Calculated elastic constant C12 and Debye temperature for crystals of two elements

Below you'll find 13 crystals of two elements with their elastic constant C12 and Debye temperature. These are calculated values. The method was PET-OMat-S, run in UPET 0.3.1.

```
crystal	C12 (GPa)	elastic Debye temperature (K)
TaRe2 (I4/mmm)	213.4	348.94
NbRu2 (cubic Laves)	208.2	379.03
Pt3N (P6_322)	202.6	157.10
Ni2Sn (P6_3/mmc)	166.2	286.52
GaN (rock salt)	159.0	662.72
TiN (rock salt)	151.8	834.54
NbN (rock salt)	130.0	443.35
Cu3Pt2 (R-3m)	124.6	306.61
CuO (P4_2/mmc)	76.1	304.35
NbAl5 (P6_322)	51.8	583.34
Sc4Te (P-42_1c)	43.0	311.94
Hg3As2 (Pn-3m)	39.8	53.10
TbO (rock salt)	37.0	373.70
```

The highest Debye temperature belongs to TiN, with 834.54 K. The lowest belongs to Hg3As2, with 53.10 K. There is no clear link between elastic constant C12 and Debye temperature among these crystals. For the 4 crystals that contain nitrogen, I get a mean Debye temperature of 524.43 K. The remaining ones give 327.50 K.